### Computed maximum instantaneous d-shell moment and maximum lasting d-shell moment for crystals that contain tantalum

Using PBEsol+DMFT in w2dynamics, we calculated the maximum instantaneous d-shell moment and maximum lasting d-shell moment of 11 crystals that contain tantalum, and the results are collected in the table below. The crystal structures had already been relaxed with r2SCAN before these calculations were made. The DMFT results are for the paramagnetic state at 600 K. The figure for mean atomic mass is no product of the calculations: the formula fixes it.

```
crystal,structure,max. instantaneous moment of a d shell (μB),mean atomic mass (u),max. lasting moment of a d shell (μB)
TiTaVN3,P-6,1.7,53.6,0.160
TaMoO4,Cmmm,1.9,56.8,1.121
TaNiSi4,R-3m,1.0,58.7,0.015
Ba2TaFeO6,Fm-3m,4.7,60.7,4.717
TaNbVN3,P-6,1.7,61.1,0.130
ZrTaNb2N4,P3m1,1.6,64.3,0.031
TiTa2Si6,C222,1.6,64.3,0.052
TaNi3,I4/mmm,1.0,89.3,0.031
TaWMoP3,R3,1.7,92.3,0.110
HfTaNb2C2,P3m1,1.7,94.9,0.068
Ta3Ru,P4/mmm,1.5,161.0,0.057
```

On the whole, crystals with a larger maximum lasting d-shell moment also have a larger maximum instantaneous d-shell moment, though the rule is not strict. The trend is not without exceptions. The maximum lasting d-shell moment of Ta3Ru is larger than that of ZrTaNb2N4, 0.057 μB compared with 0.031 μB, but the maximum instantaneous d-shell moment of Ta3Ru is smaller: 1.5 μB against 1.6 μB. The maximum lasting d-shell moment spans the range from 0.015 μB for TaNiSi4 to 4.717 μB for Ba2TaFeO6.